## Point defects in crystals that contain tungsten: defect formation energy and maximum shift of a host atom

The defect formation energy and maximum shift of a host atom of 9 point defects in crystals that contain tungsten were calculated with rev-vdW-DF2, using VASP 6.6.1, and are given in the table.

```
crystal   crystal structure                                      defect  defect formation energy (eV)  max. shift of a host atom (Å)
WTeSe                    Pm            W interstitial, cell of 25 atoms                           4.7                          0.968
WSnSe2S2               P3m1  Se vacancy (next to 3 W), cell of 23 atoms                           3.7                          0.316
WMoTeS3                P3m1         Te-on-Mo antisite, cell of 24 atoms                           4.6                          0.296
WMoSe3S                P3m1          Se-on-W antisite, cell of 24 atoms                           5.0                          0.188
NbWSeS3                P3m1           S-on-W antisite, cell of 24 atoms                           4.6                          0.150
WMoSe4                P-6m2            H interstitial, cell of 25 atoms                           1.1                          0.084
NbWTe4                P-6m2                Nb vacancy, cell of 23 atoms                           2.5                          0.060
WMoO6                    Pm          W-on-Mo antisite, cell of 32 atoms                          -0.5                          0.030
W2SeS3                 P3m1          S-on-Se antisite, cell of 24 atoms                          -0.7                          0.020
```

On the whole, defect formation energy follows maximum shift of a host atom: the larger the maximum shift of a host atom, the higher the defect formation energy, with exceptions. Compare the Se vacancy in WSnSe2S2 and the Se-on-W antisite in WMoSe3S. The Se vacancy in WSnSe2S2 has a larger maximum shift of a host atom (0.316 Å vs 0.188 Å), but its defect formation energy is lower: 3.7 eV vs 5.0 eV. Of all entries, the W interstitial in WTeSe has the largest maximum shift of a host atom, 0.968 Å, and the S-on-Se antisite in W2SeS3 the smallest maximum shift of a host atom, 0.020 Å. For the 3 crystals that contain tellurium, mean maximum shift of a host atom is 0.441 Å. For all others it is 0.131 Å.

Each defect is neutral, and its energy is for atoms exchanged with the pure elements.